**Crystals of two elements: density and volume per atom**

We calculated density and volume per atom for 13 crystals of two elements. The runs used PBE in the unnamed code. Results are in the table.

```
crystal    structure  density (g/cm³)  volume per atom (Å³)
ZrB6          P6/mmm             3.13                  11.8
Ti2C5           P4mm             2.91                  12.7
BAs             R-3m             5.21                  13.7
CuSi          P4/mmm             5.06                  15.0
Al2Co          F-43m             3.96                  15.8
Ta4O           P-43m            14.48                  17.0
Si3P4          Fd-3m             2.85                  17.3
GaP             C222             4.42                  18.9
TaAs        wurtzite            10.31                  20.6
WSi      zinc blende             8.10                  21.7
NaP2          P3_121             1.99                  23.6
NaIn2    cubic Laves             4.83                  29.0
TiTe     zinc blende             4.77                  30.5
```

In this table the volume per atom and the density show no clear relation. Density follows from two numbers: mean atomic mass and volume per atom. Divide the first by the second. If mass is in u and volume in Å³, a factor of 1.6605 gives g/cm³. The volume per atom of TiTe is the largest in the set (30.5 Å³). The volume per atom of ZrB6 is the smallest (11.8 Å³).